Calculated maximum zone-centre phonon frequency without LO shift and band gap of crystals of space group Pa-3

This table collects calculated maximum zone-centre phonon frequency without LO shift and band gap for 8 crystals of space group Pa-3. All values come from r2SCAN calculations carried out in the unnamed code.

```
crystal	max. phonon at Γ, no LO shift (cm⁻¹)	band gap (eV)
MgO2	909.04	4.7
MgH2	1334.33	3.2
ZnO2	882.49	2.9
CdO2	872.95	1.9
RuS2	430.16	0.9
InAs	214.59	0.0
HgO2	808.83	0.0
InSb	168.48	0.0
```

As a rule, though not without exceptions, the crystals whose band gap is larger also have the higher maximum zone-centre phonon frequency without LO shift. One exception is MgO2: its band gap of 4.7 eV is larger than the 3.2 eV of MgH2, but its maximum zone-centre phonon frequency without LO shift, 909.04 cm⁻¹, is lower than that of MgH2, 1334.33 cm⁻¹. Descending a group in one element gives the series ZnO2 882.49 cm⁻¹, CdO2 872.95 cm⁻¹, HgO2 808.83 cm⁻¹, and the maximum zone-centre phonon frequency without LO shift falls at every step. No crystal in the table exceeds the maximum zone-centre phonon frequency without LO shift of MgH2, which is 1334.33 cm⁻¹, and none falls below that of InSb, which is 168.48 cm⁻¹.